This table covers 9 crystals of three elements. Their volume per atom and density of states at the Fermi level were calculated with LDA using GPAW 26.7.0.

```
crystal,structure,volume per atom (Å³),DOS at the Fermi level (states/eV per atom)
NbMoS4,P-6m2,17.503,0.42
ZnPtSi2,P-3m1,15.982,0.41
Al2BiP,R-3m,20.029,0.39
NiPdGe2,Pmn2_1,14.153,0.30
Bi2SbTe3,P-3m1,30.396,0.55
YHfC2,R-3m,13.521,0.47
Al2SbP,R-3m,18.916,0.36
ZnPtSn2,P-3m1,19.979,0.36
Al2AsP,R-3m,16.706,0.32
```

The density of states at the Fermi level ranges from 0.30 states/eV per atom for NiPdGe2 to 0.55 states/eV per atom for Bi2SbTe3. The density of states at the Fermi level gives little guide to the volume per atom here.